**Table of band gap and Young's modulus for crystals of space group P6_3/mmc**

CP2K 2026.2 was used with PBEsol to calculate the band gap and Young's modulus of 7 crystals of space group P6_3/mmc. The table gives the results.

```
crystal,band gap (eV),Young's modulus (GPa)
LaNbGe3,0.00,164
AlInS3,0.95,86
SiSn,0.20,88
AlInSe3,0.00,58
Ta2PC,0.00,401
Hf2SN2,0.84,215
SiGe,0.23,131
```

No clear trend links the band gap to the Young's modulus in these crystals.